Below are density of states near the Fermi level and surface energy of 11 films that contain nickel. All values come from PBEsol calculations run in GPAW 26.7.0.

```json
[
  {"crystal": "NiIrGe(001)", "crystal structure": "P4/nmm", "film": "12.2 Å", "DOS within 0.2 eV of the Fermi level (states/eV per atom)": 0.88, "surface energy (J/m²)": 1.828},
  {"crystal": "VNi2(001)", "crystal structure": "Immm", "film": "15.0 Å", "DOS within 0.2 eV of the Fermi level (states/eV per atom)": 1.10, "surface energy (J/m²)": 3.070},
  {"crystal": "NiPtSiGe(110)", "crystal structure": "Pmm2", "film": "4.7 Å", "DOS within 0.2 eV of the Fermi level (states/eV per atom)": 0.29, "surface energy (J/m²)": 0.828},
  {"crystal": "NiS(001)", "crystal structure": "rock salt", "film": "14.0 Å", "DOS within 0.2 eV of the Fermi level (states/eV per atom)": 0.79, "surface energy (J/m²)": 0.345},
  {"crystal": "BeCoNiGe(110)", "crystal structure": "F-43m", "film": "3.9 Å", "DOS within 0.2 eV of the Fermi level (states/eV per atom)": 0.59, "surface energy (J/m²)": 1.769},
  {"crystal": "NiBi(10-10)", "crystal structure": "NiAs type", "film": "3.6 Å", "DOS within 0.2 eV of the Fermi level (states/eV per atom)": 1.32, "surface energy (J/m²)": 0.797},
  {"crystal": "AlGaNiRu(110)", "crystal structure": "P4mm", "film": "8.4 Å", "DOS within 0.2 eV of the Fermi level (states/eV per atom)": 0.55, "surface energy (J/m²)": 1.905},
  {"crystal": "Al5NiAg2(110)", "crystal structure": "Pmm2", "film": "4.7 Å", "DOS within 0.2 eV of the Fermi level (states/eV per atom)": 0.35, "surface energy (J/m²)": 0.816},
  {"crystal": "CdCoNiGe(110)", "crystal structure": "P4mm", "film": "8.0 Å", "DOS within 0.2 eV of the Fermi level (states/eV per atom)": 0.68, "surface energy (J/m²)": 1.280},
  {"crystal": "NiCu(110)", "crystal structure": "P4/nmm", "film": "7.0 Å", "DOS within 0.2 eV of the Fermi level (states/eV per atom)": 1.12, "surface energy (J/m²)": 2.236},
  {"crystal": "HfNiSi2(100)", "crystal structure": "Pmn2_1", "film": "3.8 Å", "DOS within 0.2 eV of the Fermi level (states/eV per atom)": 0.41, "surface energy (J/m²)": 1.692}
]
```

No clear link between the density of states near the Fermi level and the surface energy is visible here.